Below are 13 nitrogen-doped crystals with their density of states near the Fermi level, change in volume per atom and distance to the site's neighbours. The values were calculated with r2SCAN, using VASP.

```
crystal     crystal structure                     defect  DOS within 0.4 eV of the Fermi level (states/eV per atom)  change in volume (%)  mean distance to neighbours (Å)
La3AlO                  Pm-3m  N-doped, cell of 40 atoms                                                       0.59                   0.5                           2.4979
Ti3WC2                   Ima2  N-doped, cell of 24 atoms                                                       0.58                  -0.8                           2.0993
V2AlC                P6_3/mmc  N-doped, cell of 32 atoms                                                       0.54                  -0.3                           2.0021
Rh3Pb2S2                 R-3m  N-doped, cell of 28 atoms                                                       0.46                  -1.9                           2.0138
Nb2InC               P6_3/mmc  N-doped, cell of 32 atoms                                                       0.44                  -0.4                           2.1841
ReMoTe2S2                Imm2  N-doped, cell of 24 atoms                                                       0.40                  -0.7                           1.9886
WSiC2                    P3m1  N-doped, cell of 32 atoms                                                       0.33                  -0.8                           1.9323
Sr2Sc2As2C              P-6m2  N-doped, cell of 28 atoms                                                       0.26                  -0.8                           2.2893
Ta2C                CdI2 type  N-doped, cell of 27 atoms                                                       0.26                  -0.4                           2.1942
Hf2TlC               P6_3/mmc  N-doped, cell of 32 atoms                                                       0.25                  -0.7                           2.2583
ReW3O12                P4/mmm  N-doped, cell of 32 atoms                                                       0.12                   0.4                           1.8691
WC                    WC type  N-doped, cell of 36 atoms                                                       0.11                  -0.2                           2.2006
Hf2Al4C5                 R-3m  N-doped, cell of 33 atoms                                                       0.07                  -1.0                           2.0497
```

The density of states near the Fermi level ranges from 0.07 states/eV per atom for N-doped Hf2Al4C5 to 0.59 states/eV per atom for N-doped La3AlO. The density of states near the Fermi level does not follow the change in volume per atom in any clear way in this set.